## Calculated longitudinal speed of sound, entropy at 298 K, c-axis thermal expansion coefficient at 300 K and elastic constant C44 for crystals that contain aluminium

Below are longitudinal speed of sound, entropy at 298 K, c-axis thermal expansion coefficient at 300 K and elastic constant C44 for 6 crystals that contain aluminium. Every value comes from PBEsol calculations done in VASP 6.6.1.

```
crystal,structure,longitudinal speed of sound (km/s),entropy at 298 K (J/(K·mol of atoms)),c-axis thermal expansion coefficient at 300 K (×10⁻⁶/K),C44 (GPa)
Al2GaSb2P,P3m1,5.0,31.5,4,29
GaAlAs2,P3m1,5.3,30.7,5,32
AlCuAg,P3m1,4.8,35.4,14,37
Al2PN,R-3m,7.9,20.3,8,78
AlBPN,R3m,10.4,10.8,3,81
TiAlRu2,P4/mmm,6.6,26.1,7,85
```

Of all entries, AlBPN comes out with the highest longitudinal speed of sound (10.4 km/s) and AlCuAg with the lowest longitudinal speed of sound (4.8 km/s). Sorting the table on entropy at 298 K turns the order by longitudinal speed of sound exactly upside down. Averaged over the 3 crystals that contain phosphorus, the longitudinal speed of sound is 7.8 km/s. The remaining crystals average 5.6 km/s.